The table lists 10 crystals that contain bismuth. For each, it gives the maximum zone-centre phonon frequency without LO shift, mean nearest-neighbour distance and minimum optical phonon frequency. All values were calculated with PET-OMat-S in UPET.

| crystal | structure | max. phonon at Γ, no LO shift (cm⁻¹) | mean nearest-neighbour distance (Å) | min. optical phonon at Γ (cm⁻¹) |
|---|---|---|---|---|
| Al2FeBiO6 | R3 | 691 | 1.96 | 127.7 |
| BiVO4 | P-4m2 | 564 | 2.19 | 114.5 |
| AlB3Bi2As2 | Cm | 596 | 2.22 | 49.2 |
| GaPt2Bi | Pmmn | 194 | 2.64 | 24.1 |
| In2Au2Bi | P3m1 | 127 | 2.87 | 15.1 |
| NaBiTe2 | P4/mmm | 174 | 3.12 | -112.0 |
| TaPb2BiO6 | Pmm2 | 810 | 2.10 | -122.9 |
| Ga3Ge2BiS8 | C222 | 332 | 2.48 | -140.2 |
| Mg2TaBiN4 | I-4m2 | 498 | 2.21 | -216.9 |
| La3Al2BiO9 | P4/mmm | 802 | 2.11 | -294.6 |

The mean nearest-neighbour distance and the minimum optical phonon frequency show no clear relation in this table. TaPb2BiO6 and La3Al2BiO9 are close in mean nearest-neighbour distance, with 2.10 Å and 2.11 Å. They differ clearly in minimum optical phonon frequency. The values are -122.9 cm⁻¹ and -294.6 cm⁻¹. Al2FeBiO6 has the highest minimum optical phonon frequency in the table, at 127.7 cm⁻¹. La3Al2BiO9 has the lowest, at -294.6 cm⁻¹. The table lists frequencies as negative numbers in some rows. By convention, a negative value marks an imaginary frequency. So the structure is not stable in this form.